Computed refractive index at 589 nm and extinction coefficient at 193 nm for crystals of space group P4/mmm

This table collects the refractive index at 589 nm and extinction coefficient at 193 nm of 6 crystals of space group P4/mmm. Each value was calculated in VASP with r2SCAN (shifted to the DD-r2SCANH gap).

```
crystal,refractive index at 589 nm,extinction coefficient at 193 nm
ZrTiPb2O6,2.5,1.872
ZrSnPb2O6,2.3,1.480
HfSnPb2O6,2.3,1.570
Ba2ZrTiO6,2.2,0.699
Sr2ZrTiO6,2.1,1.013
Ca2ZrTiO6,2.1,1.221
```

Among these crystals, ZrTiPb2O6 has the highest extinction coefficient at 193 nm, at 1.872, and Ba2ZrTiO6 the lowest, at 0.699. The table shows a tendency for the refractive index at 589 nm to be higher in crystals whose extinction coefficient at 193 nm is higher. The comparison of Ca2ZrTiO6 with Ba2ZrTiO6 departs from the trend: the extinction coefficient at 193 nm is 1.221 for Ca2ZrTiO6 and 0.699 for Ba2ZrTiO6, but the refractive index at 589 nm is 2.1 and 2.2, so Ca2ZrTiO6 has the lower value. In the series Ca2ZrTiO6 1.221, Sr2ZrTiO6 1.013, Ba2ZrTiO6 0.699, one element is replaced by the next heavier member of its group, and the extinction coefficient at 193 nm falls at each step. A mean extinction coefficient at 193 nm of 1.641 is found for the 3 crystals that contain lead, compared with 0.978 for the rest.